For 13 point defects in crystals that contain indium, the outward shift of the neighbours and density of states near the Fermi level were calculated with PBEsol. The calculations were performed with VASP 6.6.1, and the results are collected in the table.

| crystal | crystal structure | defect | mean outward shift of neighbours (Å) | DOS within 0.4 eV of the Fermi level (states/eV per atom) |
|---|---|---|---|---|
| AlIn5Pt3 | P3m1 | Al vacancy, cell of 35 atoms | 0.2 | 0.39 |
| In2Pt | antifluorite | In vacancy, cell of 23 atoms | 0.1 | 0.39 |
| CaIn | I4/mmm | In-on-Ca antisite (12-fold site), cell of 32 atoms | -0.1 | 0.48 |
| In3Au2Sn | R3m | Sn-on-In antisite (site 2 of 3), cell of 24 atoms | 0.0 | 0.36 |
| AlInSbN | P3m1 | Sb-on-In antisite (3-fold site), cell of 32 atoms | 0.1 | 0.23 |
| LiTa2InN4 | I-4m2 | Ta-on-In antisite, cell of 32 atoms | 0.0 | 0.20 |
| In2SbP | P3m1 | P-on-In antisite (next to 1 P and 3 Sb), cell of 36 atoms | -0.1 | 0.15 |
| NbIn3N4 | Pm-3m | Nb-on-In antisite, cell of 32 atoms | -0.1 | 0.31 |
| MgIn2 | C2/m | Mg vacancy, cell of 26 atoms | 0.0 | 0.43 |
| In3AsPN | P3m1 | P vacancy, cell of 23 atoms | -0.3 | 0.22 |
| AlIn2P3 | P-3m1 | In vacancy, cell of 23 atoms | 0.0 | 0.52 |
| GaIn3Te4 | Pmmm | Te vacancy (site 3 of 3), cell of 31 atoms | -0.2 | 0.40 |
| In2PN | P3m1 | N vacancy, cell of 35 atoms | 0.0 | 0.17 |

For the crystals in the table, the density of states near the Fermi level gives no clear indication of the outward shift of the neighbours. Among the crystals in the table, 5 contain nitrogen. Their mean density of states near the Fermi level is 0.23 states/eV per atom, while that of the others is 0.39 states/eV per atom.